The calculated effective electron mass, band gap and effective hole mass of a set of crystals of four elements

Using LDA in VASP, we calculated the effective electron mass, band gap and effective hole mass of 14 crystals of four elements, and the results are collected in the table below. Each structure had first been relaxed with PBEsol, a separate method from that used for the calculations themselves. Unlike the other columns, the mean atomic mass was not calculated but simply read off the chemical formula.

```
crystal     structure  electron mass (mₑ)  band gap (eV)  hole mass (mₑ)  mean atomic mass (u)
Ca6Ge2SO         C2/m                0.21           0.54           0.162                  43.4
Ba2Hf2S3O3       Fmmm                0.26           0.63           0.660                  77.6
SiGeAs2O           Cc                0.34           0.67           0.503                  53.3
Zn3GaBN4           Cc                0.27           0.78           0.963                  37.0
Tl2BiAsCl8       Immm                0.42           1.09           0.491                  81.4
AlGa3In2N6       P31m                0.15           1.28           0.397                  45.8
TaNbAg2O6         R-3                0.44           1.35           1.721                  58.6
YSc2In2N5          P1                0.47           1.35           0.817                  47.8
Ba3In2O5F2     I4/mmm                0.32           1.76           0.782                  63.3
TlHClF           Ima2                0.38           2.58           0.946                  65.0
BaZrAl2O6         R32                1.14           3.05           1.045                  37.9
BaCaZr2O6        Amm2                0.76           3.30           1.820                  45.6
ZnSi2GeO7          C2                0.39           3.61           2.019                  27.8
Ba3Sc2O5F2     I4/mmm                0.63           3.91           1.880                  51.7
```

As a loose trend, the effective electron mass is larger in those crystals whose band gap is larger. The comparison of Ba3In2O5F2 with Tl2BiAsCl8 goes against the trend. With 1.76 eV to 1.09 eV, Ba3In2O5F2 has the larger band gap, but with 0.32 mₑ to 0.42 mₑ, its effective electron mass is the smaller of the two.